Results for films with (100) faces: ionisation energy, minimum direct gap and electron affinity

We calculated the ionisation energy, minimum direct gap and electron affinity of 10 films with (100) faces with PBE in Quantum ESPRESSO. The table reports the results.

| crystal | crystal structure | film | ionisation energy (eV) | minimum direct gap (eV) | electron affinity (eV) |
|---|---|---|---|---|---|
| NaBiSeS(100) | Pmn2_1 | 8.4 Å | 4.514 | 0.63 | 3.9 |
| Al2AsP(100) | P-4m2 | 17.9 Å | 5.429 | 1.38 | 4.4 |
| NbAlO4(100) | C2/m | 5.8 Å | 7.486 | 3.84 | 3.9 |
| AgInTe2(100) | P-42_1m | 11.0 Å | 5.079 | 0.45 | 4.7 |
| AlGaO3(100) | C2/m | 11.8 Å | 6.823 | 3.01 | 3.8 |
| Li4AgCl5(100) | I4/mmm | 3.7 Å | 6.376 | 3.33 | 3.1 |
| CaZrO3(100) | Pnma | 5.8 Å | 5.569 | 3.53 | 2.1 |
| Ga5As2P3(100) | I-4m2 | 7.9 Å | 5.139 | 1.36 | 4.0 |
| SnSiO4(100) | Pmn2_1 | 7.5 Å | 6.482 | 0.48 | 6.0 |
| Pb5SeS4(100) | C2/m | 12.3 Å | 4.787 | 1.00 | 3.8 |

The electron affinity ranges from 2.1 eV for CaZrO3(100) to 6.0 eV for SnSiO4(100). Crystals with a larger minimum direct gap tend to have a smaller electron affinity. Compare Al2AsP(100) with NaBiSeS(100). The minimum direct gap is 1.38 eV for Al2AsP(100) and 0.63 eV for NaBiSeS(100). The electron affinity, however, is 4.4 eV for Al2AsP(100) and 3.9 eV for NaBiSeS(100), so it is larger for Al2AsP(100).